Point defects in crystals that contain germanium: change in volume per atom and distance to the site's neighbours

The table lists the change in volume per atom and distance to the site's neighbours of 13 point defects in crystals that contain germanium. All values were calculated with SevenNet-l3i5 in SevenNet.

| crystal | crystal structure | defect | change in volume (%) | mean distance to neighbours (Å) |
|---|---|---|---|---|
| LaIr3Ge2 | P6/mmm | Lu-doped, cell of 36 atoms | -0.7 | 3.400 |
| WSiGe | I4mm | 11.1% In | 2.5 | 2.752 |
| PdPtSiGe | P2_1/m | 12.5% Cu | -0.8 | 2.718 |
| NiPdGe | P4/nmm | Sn-doped, cell of 24 atoms | 2.3 | 2.634 |
| Si5Ge2 | R3m | Ga-doped, cell of 42 atoms | 0.7 | 2.443 |
| Si9Ge5 | Imm2 | 11.1% P | 0.2 | 2.426 |
| Si7Ge | R3 | P-doped, −1.5% biaxial strain in the (0001) plane, cell of 32 atoms | -0.3 | 2.359 |
| Mg2SiGeN4 | Pc | 12.5% S | 10.5 | 2.229 |
| Si3Ge2SnN8 | C2/m | 12.5% In | 1.2 | 2.194 |
| SiGe | P-6m2 | N-doped, +0.8% biaxial strain in the (0001) plane, cell of 36 atoms | -2.0 | 2.002 |
| SiGe5N8 | Pm | Ga-doped, cell of 28 atoms | 1.5 | 1.918 |
| Si2GeN4 | I-42d | Al-doped, cell of 28 atoms | 1.6 | 1.869 |
| GeO2 | P3_221 | 11.1% Al | 0.7 | 1.764 |

Knowing the change in volume per atom of a crystal here says little about its distance to the site's neighbours. Taken as a group, the 4 crystals that contain nitrogen have a mean change in volume per atom of 3.7 %. The remaining crystals have a mean of 0.3 %. Among these crystals, Mg2SiGeN4 with 12.5% S has the largest change in volume per atom (10.5 %) and N-doped SiGe the smallest change in volume per atom (-2.0 %).